The maximum atomic spin moment, formation energy and degree of spin polarisation near the Fermi level shown here for 10 crystals that contain titanium come from PBE calculations run in GPAW.

```
crystal     structure  max. spin moment of an atom (μB)  formation energy (eV/atom)  degree of spin polarisation (%)
TiSiSnC          Pmm2                               0.7                        0.42                             5.54
TiCu4W          F-43m                               0.6                        0.20                             5.54
TiCr2Sn6         C222                               2.8                        0.17                             4.14
Ti3Mn3Sn2       P-6m2                               1.9                       −0.08                            23.50
TiHI         P6_3/mmc                               1.3                       −0.08                            99.62
Sr2TiTaSe6     P4/mmm                               0.1                       −1.17                             9.94
Ti2CrN3         P-3m1                               2.2                       −1.26                            12.50
Sr2TiRuO6      P4/mmm                               0.5                       −2.45                            21.58
Cs2TiAgF6       Fm-3m                               0.8                       −2.66                            96.95
TiAl3O6            R3                               0.8                       −2.84                           100.00
```

Among these, TiAl3O6 has the highest degree of spin polarisation near the Fermi level (100.00 %) and TiCr2Sn6 has the lowest degree of spin polarisation near the Fermi level (4.14 %). The degree of spin polarisation near the Fermi level and the formation energy mostly move in opposite directions, so a higher degree of spin polarisation near the Fermi level usually means a lower formation energy.

Not every pair fits. The degree of spin polarisation near the Fermi level of TiHI is higher than that of Sr2TiRuO6 (99.62 % against 21.58 %), and still the formation energy of TiHI is higher (−0.08 eV/atom against −2.45 eV/atom). For the 3 crystals that contain tin, the mean degree of spin polarisation near the Fermi level comes to 11.06 %. The remaining crystals average 49.45 %. TiHI and TiAl3O6 have nearly the same degree of spin polarisation near the Fermi level (99.62 % and 100.00 %), but clearly different values of formation energy: −0.08 eV/atom and −2.84 eV/atom.